**Calculated values of net spin moment per atom, mean nearest-neighbour distance, surface energy and density of states near the Fermi level for films with (10-10) faces**

The table below lists 8 films with (10-10) faces together with their net spin moment per atom, mean nearest-neighbour distance, surface energy and density of states near the Fermi level, all of which were calculated with PBEsol in the unnamed code.

| crystal | crystal structure | film | net moment per atom (μB) | mean nearest-neighbour distance (Å) | surface energy (J/m²) | DOS within 0.2 eV of the Fermi level (states/eV per atom) |
|---|---|---|---|---|---|---|
| CdCoO2(10-10) | R-3m | 5.3 Å | 0.6 | 1.9928 | 0.75 | 0.573 |
| TiCrSb2(10-10) | P-3m1 | 10.5 Å | 0.7 | 2.7022 | 1.26 | 0.628 |
| Ni(10-10) | hcp | 8.5 Å | 0.7 | 2.3976 | 2.34 | 1.754 |
| RbFeCl3(10-10) | P6_3/mmc | 12.2 Å | 0.8 | 2.6137 | 0.08 | 0.607 |
| MgCo2(10-10) | P6_3/mmc | 12.3 Å | 0.9 | 2.4475 | 1.77 | 1.055 |
| MnPdGe(10-10) | P-62m | 10.1 Å | 1.2 | 2.5357 | 1.60 | 0.459 |
| CrFe2(10-10) | P-3m1 | 10.3 Å | 1.3 | 2.3606 | 3.33 | 1.060 |
| MnFe2(10-10) | P-3m1 | 13.6 Å | 1.8 | 2.3585 | 3.17 | 1.208 |

Of all the crystals in the table, MnFe2(10-10) has the largest net spin moment per atom, at 1.8 μB, whereas CdCoO2(10-10) has the smallest net spin moment per atom, at 0.6 μB. On the whole, the surface energy and the net spin moment per atom rise together: where the surface energy is higher, the net spin moment per atom is mostly larger too, with some exceptions. A counterexample is provided by Ni(10-10), whose surface energy of 2.34 J/m² is higher than the 1.60 J/m² of MnPdGe(10-10), while its net spin moment per atom (0.7 μB) is nevertheless smaller than the 1.2 μB of MnPdGe(10-10). Grouping the table in two, the 3 crystals that contain iron reach a mean net spin moment per atom of 1.3 μB, and the other crystals one of 0.8 μB.